Electron affinity, ionisation energy and band gap: results for films with (001) faces that contain oxygen

We ran r2SCAN calculations in VASP for 19 films with (001) faces that contain oxygen. The table shows the resulting electron affinity, ionisation energy and band gap.

| crystal | crystal structure | film | electron affinity (eV) | ionisation energy (eV) | band gap (eV) |
|---|---|---|---|---|---|
| CaSO4(001) | Cmcm | 7.0 Å | 1.21 | 7.5 | 6.275 |
| BaWO4(001) | I4_1/a | 9.4 Å | 2.26 | 7.3 | 5.003 |
| LaNbO4(001) | I4_1/a | 5.9 Å | 2.38 | 7.0 | 4.669 |
| ZrHfO4(001) | P-42_1m | 6.4 Å | 2.02 | 6.5 | 4.501 |
| MgO(001) | rock salt | 8.4 Å | 1.20 | 5.4 | 4.245 |
| NaReO4(001) | I4_1/a | 5.8 Å | 4.31 | 8.4 | 4.063 |
| LiScO2(001) | P4_12_12 | 8.2 Å | 1.32 | 5.2 | 3.920 |
| MgTiO3(001) | C2/m | 12.7 Å | 3.48 | 6.8 | 3.358 |
| Ta2ZnO6(001) | P4_2/mnm | 13.7 Å | 4.60 | 7.7 | 3.068 |
| ZrTiO4(001) | C2/m | 14.4 Å | 3.43 | 6.5 | 3.056 |
| BaTeO3(001) | P2_1/m | 13.5 Å | 2.30 | 5.3 | 3.034 |
| HfSnO4(001) | P2_1/c | 10.7 Å | 3.94 | 7.0 | 3.028 |
| TiO2(001) | Pnma | 4.5 Å | 4.10 | 6.7 | 2.550 |
| MgGeO2(001) | Pnma | 10.1 Å | 3.53 | 5.6 | 2.070 |
| NaSbO2(001) | C2/c | 6.6 Å | 2.96 | 4.9 | 1.986 |
| MgZnO2(001) | I4_1/amd | 6.4 Å | 2.73 | 4.6 | 1.842 |
| Zn2CuAs2O8(001) | P-1 | 12.6 Å | 6.16 | 7.8 | 1.624 |
| In2O3(001) | C2/m | 19.8 Å | 5.36 | 6.7 | 1.347 |
| CdO(001) | P4_2/mnm | 7.2 Å | 5.04 | 5.9 | 0.867 |

Of all crystals here, Zn2CuAs2O8(001) has the largest electron affinity (6.16 eV) and MgO(001) the smallest electron affinity (1.20 eV). Where the electron affinity is larger, the band gap is usually smaller. Compare NaReO4(001) and MgZnO2(001). NaReO4(001) has a larger electron affinity (4.31 eV, against 2.73 eV for MgZnO2(001)), but a larger band gap (4.063 eV, against 1.842 eV).